## Computed band gaps of crystals of space group Pnma that contain cadmium

For 6 crystals of space group Pnma that contain cadmium, band gaps were calculated with r2SCAN in GPAW and are given in the table. The mean atomic mass came from the formula, not from the calculations.

```
crystal,mean atomic mass (u),band gap (eV)
CdTiO3,42,2.61
CdSnO3,56,1.58
Ba2CdO3,73,2.41
Ba2CdS3,81,2.61
NaCdSb,86,0.44
GaCd,91,0.00
```

Where the mean atomic mass was higher, the band gap was mostly smaller. The comparison of Ba2CdS3 with CdSnO3 ran the other way. With 81 u against 56 u, Ba2CdS3 had the higher mean atomic mass, yet its band gap of 2.61 eV was larger than the 1.58 eV of CdSnO3. A mean band gap of 2.20 eV was found for the 3 crystals that contain oxygen, and of 1.02 eV for the others.